# Table of density of states near the Fermi level and maximum shift of a host atom for point defects in crystals that contain titanium

The values in this table are density of states near the Fermi level and maximum shift of a host atom for 14 point defects in crystals that contain titanium, calculated in the unnamed code at the PBEsol level.

```
crystal     crystal structure                                                                        defect  DOS within 0.4 eV of the Fermi level (states/eV per atom)  max. shift of a host atom (Å)
TiWSi3C5                 P3m1                                    Si vacancy (site 3 of 3), cell of 39 atoms                                                      0.290                           0.25
Ti5NbN6                  C2/m                             Nb-on-Ti antisite (site 1 of 3), cell of 36 atoms                                                      0.418                           0.06
TiCo2NiSi5               Imm2                                              B interstitial, cell of 37 atoms                                                      0.371                           2.71
TiNbC                    P3m1                                                   C vacancy, cell of 26 atoms                                                      0.786                           0.11
TiPtSi2                    Pm                                    Si vacancy (site 1 of 8), cell of 31 atoms                                                      0.659                           0.21
HfTi2NbN4                C2/m                                           Ti-on-Nb antisite, cell of 32 atoms                                                      0.398                           0.06
Ti2SiGe                  P2/m  Ge-on-Ti antisite, +1.5% biaxial strain in the (001) plane, cell of 24 atoms                                                      0.612                           0.26
TiCu                   P4/mmm                                           Ti-on-Cu antisite, cell of 32 atoms                                                      1.165                           0.06
Ti3NbSi3Ge                 Pm                             Si-on-Ti antisite (site 3 of 3), cell of 32 atoms                                                      0.552                           0.26
HfTiNbN3                 Imm2                                           Nb-on-Ti antisite, cell of 30 atoms                                                      0.360                           0.07
ZrTiCoSi2               I-4m2                                           Co-on-Si antisite, cell of 25 atoms                                                      0.752                           0.31
TiW                    P2_1/m                                                   W vacancy, cell of 31 atoms                                                      1.217                           0.40
TiNbAl6                  C2/m                                              H interstitial, cell of 25 atoms                                                      0.261                           0.07
Ti4C3N                   R-3m                                     C vacancy (site 1 of 2), cell of 31 atoms                                                      0.272                           0.07
```

For these crystals, knowing the maximum shift of a host atom does not help much in guessing the density of states near the Fermi level. At the top end of the density of states near the Fermi level column sits the W vacancy in TiW with 1.217 states/eV per atom. At the bottom end sits the H interstitial in TiNbAl6 with 0.261 states/eV per atom. Among the crystals, 4 contain nitrogen. Their average density of states near the Fermi level is 0.362 states/eV per atom, against 0.666 states/eV per atom for the rest of the table.